The volume per atom and Debye temperature given here for 13 crystals that contain tellurium are computed values. They come from LDA calculations carried out with CP2K 2026.2.

| crystal | structure | volume per atom (Å³) | elastic Debye temperature (K) |
|---|---|---|---|
| Sn2TeS | R-3m | 26.6 | 259.9 |
| Pb2TeS | R-3m | 28.1 | 214.9 |
| CdTe | R3m | 33.6 | 164.8 |
| Zn2TeSe | P-4m2 | 24.5 | 255.1 |
| AlGaCuAgTe4 | I-4 | 27.9 | 215.2 |
| PbTe | rock salt | 32.0 | 196.9 |
| ZnCdTeSe | Pmm2 | 27.4 | 208.7 |
| Cd3HgTe4 | P-43m | 33.6 | 158.4 |
| Ge3SnTe4 | C2/m | 26.7 | 271.1 |
| CdSnTeSe | P4mm | 26.3 | 183.7 |
| CdHgTeS | Pmm2 | 28.9 | 159.3 |
| ScSbTe2Se | R3m | 27.4 | 240.1 |
| Ge2TeSe | Pm | 24.0 | 260.0 |

Averaged over the 5 crystals that contain selenium, the volume per atom is 25.9 Å³. Averaged over the rest, it is 29.7 Å³. Debye temperature and volume per atom tend to move in opposite directions. Where the Debye temperature is higher, the volume per atom is usually smaller. AlGaCuAgTe4 and CdSnTeSe run against this trend. AlGaCuAgTe4 has the higher Debye temperature (215.2 K against 183.7 K). Yet its volume per atom is larger, at 27.9 Å³ against 26.3 Å³.

Volumes from LDA tend to be slightly smaller than measured volumes. As a result, the calculated densities are slightly too high.